Each of the 13 crystals of four elements in the table was calculated with PET-OMat-S in UPET, and the columns give the shear modulus and longitudinal speed of sound that came out.

```
crystal,structure,shear modulus (GPa),longitudinal speed of sound (km/s)
Mg2CdC3N6,C2/m,32.9,6.43
Ga4SbAsP2,Amm2,38.2,4.85
HfWN2O2,Pc,110.4,5.97
Li4SiGeTe6,Cm,10.7,3.00
LuFe2B2C,I4/mmm,83.2,5.90
VCo3NiMo,C2,84.6,5.99
Y2Sc4GaN7,R3m,96.3,7.76
Y3Sc2InN6,P2/m,108.0,7.30
Sc2ZrHf5N2,Amm2,63.5,4.45
Ta2NbCrP4,Pmn2_1,101.3,6.07
Zn2Ge2Sb3P,C2,28.3,4.12
YAl2SiGe,P-3m1,40.4,5.65
NbVAsP,Imm2,89.5,6.47
```

Sorted from the highest longitudinal speed of sound to the lowest longitudinal speed of sound, the list starts with Y2Sc4GaN7 at 7.76 km/s and ends with Li4SiGeTe6 at 3.00 km/s. The shear modulus and the longitudinal speed of sound broadly move together here. Where the shear modulus is higher, the longitudinal speed of sound is mostly higher too. An example that breaks the trend is HfWN2O2, which has a higher shear modulus than NbVAsP (110.4 GPa and 89.5 GPa) but a longitudinal speed of sound that is lower (5.97 km/s and 6.47 km/s). Another exception appears when LuFe2B2C is compared with Mg2CdC3N6. Although LuFe2B2C has the higher shear modulus of the two (83.2 GPa versus 32.9 GPa), its longitudinal speed of sound of 5.90 km/s is lower than the value of 6.43 km/s found for Mg2CdC3N6. The 3 crystals that contain germanium have a mean longitudinal speed of sound of 4.26 km/s, the others one of 6.12 km/s.